Below are 10 crystals that contain cobalt, each with its volume per atom and maximum atomic spin moment as calculated with LDA in VASP 6.6.1.

```
crystal             volume per atom (Å³)  max. spin moment of an atom (μB)
Mn4Co3IrSi4 (Pm)                  11.443                              2.41
AlCo6Mo (P4/mmm)                  10.587                              0.20
Fe2Co2Pt (I4mm)                   11.430                              2.54
CoNi3PdPt3 (P-4m2)                12.514                              1.76
Co3Ni3Pt2 (P4mm)                  11.355                              1.60
Sr2CoWO6 (I4/m)                   11.734                              0.92
CoPt (R-3m)                       12.785                              1.76
Fe3Co4Pd4Pt (Pmm2)                12.233                              2.85
Co2SiO4 (I-42m)                   11.572                              2.50
CoWAs (P4/nmm)                    13.045                              0.17
```

The volume per atom ranges from 10.587 Å³ for AlCo6Mo up to 13.045 Å³ for CoWAs. No clear link between the maximum atomic spin moment and the volume per atom shows up in these rows.

Measured volumes are usually slightly larger than those from LDA, so the densities here are likely slightly too high.